Results for crystals that contain vanadium: formation energy and density of states near the Fermi level

For 11 crystals that contain vanadium, the formation energy and density of states near the Fermi level were calculated with r2SCAN using GPAW 26.7.0. The results are collected in the following table. Unlike the other columns, the mean atomic mass is derived from the formula alone and was not calculated.

| crystal | mean atomic mass (u) | formation energy (eV/atom) | DOS within 0.2 eV of the Fermi level (states/eV per atom) |
|---|---|---|---|
| VH (rock salt) | 25.98 | −0.1913 | 0.8 |
| V2Co (antifluorite) | 53.61 | 0.4111 | 1.5 |
| TaNbVN3 (Amm2) | 61.14 | −1.2774 | 0.1 |
| ZrV2MoSi4 (Pmm2) | 50.17 | −0.2526 | 0.6 |
| HfTi2V2Si3 (Pmmm) | 57.55 | −0.4018 | 0.7 |
| V2Si3Ge (C2) | 43.13 | −0.3191 | 0.5 |
| TaVNi6 (Pmm2) | 73.01 | −0.2611 | 0.7 |
| TaNbVC3 (P3m1) | 60.14 | −0.6354 | 0.4 |
| TiVGe2 (Pmm2) | 61.02 | −0.2954 | 0.6 |
| Ti2VWSi4 (Pmmm) | 55.36 | −0.3138 | 0.5 |
| Ti4VN5 (Immm) | 31.24 | −1.7577 | 0.5 |

As a rule, the crystals whose formation energy is higher are also those whose density of states near the Fermi level is higher. The tendency is not without exceptions. One departure from the trend concerns ZrV2MoSi4 and HfTi2V2Si3. With a formation energy of −0.2526 eV/atom, ZrV2MoSi4 lies above HfTi2V2Si3 at −0.4018 eV/atom, but its density of states near the Fermi level, 0.6 states/eV per atom, is lower than that of HfTi2V2Si3, 0.7 states/eV per atom. Of the crystals in the table, V2Co has the highest formation energy at 0.4111 eV/atom, and Ti4VN5 the lowest at −1.7577 eV/atom.